Mean nearest-neighbour distance, formation energy and density across crystals that contain zirconium

Calculated mean nearest-neighbour distance, formation energy and density for 15 crystals that contain zirconium. Method: SevenNet-l3i5. Code: SevenNet. Mean atomic mass is not a calculated result. It follows from the formula.

```
crystal                 mean nearest-neighbour distance (Å)  mean atomic mass (u)  formation energy (eV/atom)  density (g/cm³)
ZrSnTe4 (P-4m2)                                       3.045                   120                      -0.386            6.135
Zr3Hf3O2 (P312)                                       2.255                   105                      -1.372            9.766
BaZr2PbO6 (Cm)                                        2.185                    62                      -2.822            6.740
Zr2SnPbO6 (P4/mmm)                                    2.274                    60                      -2.321            6.758
Ba4ZrTiSn2O12 (I4/mmm)                                2.230                    56                      -2.679            6.432
Zr2CN (C2/c)                                          2.325                    52                      -1.342            6.784
Zr4C3N (R-3m)                                         2.326                    52                      -1.119            6.631
Sr3ZrSn2O9 (P-3m1)                                    2.227                    49                      -2.532            5.743
Zr2HfGeO8 (P-4m2)                                     2.025                    47                      -2.799            6.841
BaCaZr2O6 (Imm2)                                      2.199                    46                      -3.203            5.236
Zr2N2O (C2/m)                                         2.163                    45                      -2.024            6.005
Zr4TiO10 (Immm)                                       2.173                    38                      -3.159            5.772
ZrTi2SnO8 (I-4)                                       1.911                    36                      -2.682            5.431
NaScZr2O6 (I-42m)                                     2.175                    35                      -2.973            4.426
ZrTiO4 (P4/mmm)                                       2.147                    34                      -2.983            5.388
```

Crystals with a higher formation energy mostly have a larger mean nearest-neighbour distance too. Not without exceptions. ZrTi2SnO8 is an exception with respect to BaCaZr2O6. Its formation energy is higher (-2.682 eV/atom against -3.203 eV/atom), but its mean nearest-neighbour distance is smaller (1.911 Å against 2.199 Å). ZrSnTe4 has the highest formation energy in the table, -0.386 eV/atom. BaCaZr2O6 has the lowest, -3.203 eV/atom.